Listed below are the effective hole mass, shear modulus and transverse speed of sound of 8 crystals that contain zirconium, as calculated with PBEsol in Quantum ESPRESSO.

| crystal | hole mass (mₑ) | shear modulus (GPa) | transverse speed of sound (km/s) |
|---|---|---|---|
| ZrPdGe (half-Heusler) | 0.5 | 59.4 | 2.73 |
| ZrO2 (fluorite) | 0.7 | 111.2 | 4.20 |
| ZrRuTe (half-Heusler) | 0.7 | 67.2 | 2.78 |
| ZrIn2F6 (C2/m) | 0.9 | 7.5 | 1.33 |
| ZrSi3C4 (Amm2) | 1.3 | 83.4 | 4.59 |
| ZrSi4GeN8 (F-43m) | 1.6 | 135.4 | 5.27 |
| ZrGeO4 (Cmmm) | 1.7 | 107.3 | 4.35 |
| ZrSiGeSnO8 (I-4m2) | 2.4 | 86.2 | 4.00 |

Crystals with a higher shear modulus mostly have a higher transverse speed of sound as well. ZrO2 and ZrSi3C4 go against this tendency. With a shear modulus of 111.2 GPa, ZrO2 is above ZrSi3C4 (83.4 GPa), while the transverse speed of sound of ZrO2, 4.20 km/s, is lower than that of ZrSi3C4, 4.59 km/s. Of all crystals here, ZrIn2F6 comes out with the lowest shear modulus, 7.5 GPa. At the other end is ZrSi4GeN8, with 135.4 GPa.